**Computed band gap and density for crystals of space group I-4m2 that contain phosphorus**

This table collects the band gap and density of 8 crystals of space group I-4m2 that contain phosphorus. Each value was calculated in GPAW with PBE.

| crystal | band gap (eV) | density (g/cm³) |
|---|---|---|
| Al2BAsP2 | 0.7 | 3.028 |
| Al3As2P | 1.5 | 3.197 |
| ZnNiPCl | 0.0 | 4.641 |
| GaIn2AsP2 | 0.2 | 4.732 |
| Ga2InSb2P | 0.0 | 5.094 |
| In3Sb2P | 0.0 | 5.257 |
| YCoCuP2 | 0.0 | 6.273 |
| CeFeIrP2 | 0.0 | 9.300 |

Of all entries, CeFeIrP2 shows the highest density and Al2BAsP2 the lowest, with values of 9.300 g/cm³ and 3.028 g/cm³. The band gap and the density tend to move in opposite directions: where the band gap is larger, the density is mostly lower. Al3As2P and Al2BAsP2 run against this tendency. Al3As2P has the larger band gap of the two (1.5 eV and 0.7 eV), while its density is higher (3.197 g/cm³ and 3.028 g/cm³).